The table lists the mean nearest-neighbour distance, Debye temperature and longitudinal speed of sound of 11 crystals that contain silicon, calculated with PET-OMat-S in UPET 0.3.1.

```
crystal               mean nearest-neighbour distance (Å)  elastic Debye temperature (K)  longitudinal speed of sound (km/s)
ZrHfSiGe (P2_1/m)                                  2.6377                         366.76                               5.154
Ti3CoPt2Si2Ge (Amm2)                               2.4334                         399.67                               5.544
Ca3SiTe (P-6m2)                                    3.1163                         228.58                               4.195
Si9Sn (Cm)                                         2.3830                         506.09                               7.210
Si6Ge5Sn (P31m)                                    2.4177                         403.16                               5.786
Mn3Fe6SiGe2 (Immm)                                 2.4245                         538.42                               6.947
VW2Si6 (Immm)                                      2.5854                         598.12                               7.043
NbSi3C4 (P3m1)                                     1.9300                         742.10                               9.047
Li2La2GaSi2 (Cmc2_1)                               2.7498                         341.89                               4.842
ZrSiC2 (P3m1)                                      2.0006                         506.54                               7.353
HgPdSi2 (Cmcm)                                     2.5715                         136.36                               3.431
```

The largest mean nearest-neighbour distance in the table belongs to Ca3SiTe (3.1163 Å), the smallest to NbSi3C4 (1.9300 Å). A higher longitudinal speed of sound generally goes with a smaller mean nearest-neighbour distance. Compare ZrHfSiGe and HgPdSi2. The longitudinal speed of sound is higher for ZrHfSiGe (5.154 km/s) than for HgPdSi2 (3.431 km/s), while the mean nearest-neighbour distance is larger for ZrHfSiGe (2.6377 Å) than for HgPdSi2 (2.5715 Å).